### Calculated elastic constant C13, elastic constant C33 and bulk modulus of crystals that contain tantalum

For 12 crystals that contain tantalum, the elastic constant C13, elastic constant C33 and bulk modulus given below were calculated at the PET-OMat-S level using UPET 0.3.1.

\begin{tabular}{lrrrr}
\hline
crystal & structure & C13 (GPa) & C33 (GPa) & bulk modulus (GPa) \\
\hline
Ta3Ga2Mo3C4 & P3m1 & 158 & 318.89 & 211.17 \\
TaNb2W5 & I4/mmm & 182 & 380.17 & 248.10 \\
TaNb3N4 & P-6m2 & 197 & 614.62 & 331.20 \\
TaSi6C7 & R3m & 78 & 478.24 & 203.37 \\
HfTa2Nb2N5 & R-3m & 262 & 304.65 & 282.14 \\
Ta2NbCN2 & P-6m2 & 163 & 723.41 & 311.87 \\
TaWMoAs3 & R3 & 142 & 380.22 & 184.31 \\
TaNbWSi6 & I4mm & 93 & 407.40 & 183.09 \\
TaW6 & R-3 & 205 & 422.50 & 279.12 \\
TaNbMo & P3m1 & 173 & 238.87 & 201.96 \\
TaNbCo9W & R3m & 124 & 423.92 & 227.55 \\
TiTa5C6 & P-3m1 & 204 & 494.42 & 304.07 \\
\hline
\end{tabular}

In terms of bulk modulus, TaNb3N4 (331.20 GPa) and TaNbWSi6 (183.09 GPa) mark the two ends of the range. Crystals with a higher bulk modulus tend to have a higher elastic constant C13 as well. The tendency does not hold for TaNb3N4 and HfTa2Nb2N5. Although TaNb3N4 has a higher bulk modulus (331.20 GPa, against 282.14 GPa for HfTa2Nb2N5), its elastic constant C13 of 197 GPa is lower than the 262 GPa of HfTa2Nb2N5. Averaged over the 3 crystals that contain nitrogen, the bulk modulus is 308.40 GPa. For the remaining crystals the mean is 226.97 GPa.